UPET calculations at the PET-OMat-S level supplied the volume per atom and density of the 9 crystals that contain zinc collected here. The mean atomic mass column is read off the formula, not computed in the runs.

| crystal | structure | mean atomic mass (u) | volume per atom (Å³) | density (g/cm³) |
|---|---|---|---|---|
| Zn4Cd4Te7Se | P3m1 | 105.21 | 32.1 | 5.45 |
| Zn2GaCoN | P4/mmm | 54.68 | 13.5 | 6.74 |
| ZnCo3F8 | P2/m | 32.85 | 12.1 | 4.50 |
| TaMn3Zn4 | Cmmm | 75.91 | 14.2 | 8.86 |
| MnZnS2 | P3m1 | 46.11 | 21.3 | 3.60 |
| Ba2ZnBiP | Ima2 | 116.00 | 34.1 | 5.65 |
| ZnCd2S3 | Imm2 | 64.40 | 24.0 | 4.45 |
| TiZnGa2 | P4/mmm | 63.17 | 15.4 | 6.82 |
| Y2Zn4CoPb4 | Pmm2 | 120.64 | 22.4 | 8.95 |

No other crystal in the table reaches the volume per atom of Ba2ZnBiP, 34.1 Å³, and none falls below that of ZnCo3F8, 12.1 Å³. In most rows, volume per atom and mean atomic mass move together: a larger volume per atom usually comes with a higher mean atomic mass.

One pair that goes against it is Zn4Cd4Te7Se and Y2Zn4CoPb4. Although Zn4Cd4Te7Se has the larger volume per atom, 32.1 Å³ compared with 22.4 Å³, its mean atomic mass of 105.21 u is lower than the 120.64 u of Y2Zn4CoPb4. Comparing MnZnS2 with TaMn3Zn4 gives one more exception. The larger volume per atom belongs to MnZnS2, at 21.3 Å³ against 14.2 Å³, but its mean atomic mass of 46.11 u is still lower than the 75.91 u of TaMn3Zn4. Splitting the table helps: the 3 entries that contain cobalt average 16.0 Å³ in volume per atom, the remaining ones 23.5 Å³. Calculations of this kind do not show whether all of these crystals can be made. Some of them exist only on paper.